The table lists the electronic permittivity and volume per atom of 8 crystals of space group P-6m2 that contain oxygen. All values were calculated with PBE in VASP 6.6.1.

```
crystal	electronic relative permittivity	volume per atom (Å³)
KSrCO3F	2.31	16.73
Cs6IClO2	3.26	41.53
MgAl2SiO6	3.63	9.85
KCaCO3F	2.39	14.88
RbCa4AsO3	4.35	25.05
KCdCO3F	2.78	14.70
LiScO2	3.94	11.62
Lu2GaInO6	4.22	13.09
```

Plotted against the volume per atom, the electronic permittivity shows no clear pattern. The electronic permittivity is highest for RbCa4AsO3 and lowest for KSrCO3F. The two values are 4.35 and 2.31. Group 1: the 3 crystals that contain fluorine, mean electronic permittivity 2.49. Group 2: all others, mean electronic permittivity 3.88.